## Density and mean nearest-neighbour distance of crystals of space group C2/m

Using EAM in LAMMPS, density and mean nearest-neighbour distance were calculated for 13 crystals of space group C2/m, and the table gives the results. The mean atomic mass is not a result of the calculations but follows directly from the formula.

| crystal | mean atomic mass (u) | density (g/cm³) | mean nearest-neighbour distance (Å) |
|---|---|---|---|
| TaW7 | 183.5 | 18.96 | 2.7342 |
| Ti2Mo3 | 76.7 | 7.77 | 2.6992 |
| Co3Pd4 | 86.1 | 10.67 | 2.5847 |
| CuAu2Pt3 | 173.8 | 19.35 | 2.6988 |
| FeCo2 | 57.9 | 8.55 | 2.5005 |
| Al7Co | 31.0 | 3.35 | 2.6346 |
| Ta6Mo | 168.8 | 15.90 | 2.8161 |
| TiAl5 | 30.5 | 2.98 | 2.8777 |
| Au3Pt | 196.5 | 18.71 | 2.8385 |
| WMo5 | 110.6 | 11.69 | 2.7258 |
| Zr2Cu | 82.0 | 6.98 | 2.7526 |
| FeNi | 57.3 | 8.42 | 2.5070 |
| WMo4 | 113.5 | 11.99 | 2.7279 |

With 19.35 g/cm³, CuAu2Pt3 has the highest density in the table, while TiAl5 has the lowest, 2.98 g/cm³. On the whole, the crystals with a higher mean atomic mass are also those with a higher density, with some exceptions.

Au3Pt runs against this: its mean atomic mass is higher than that of CuAu2Pt3 (196.5 u against 173.8 u), yet its density, 18.71 g/cm³, is lower than the 19.35 g/cm³ of CuAu2Pt3. The volume per atom explains it. For Au3Pt it is 17.437 Å³, for CuAu2Pt3 only 14.912 Å³. With density given by mean atomic mass over volume per atom, the extra room in Au3Pt makes it the less dense crystal even though its atoms are heavier.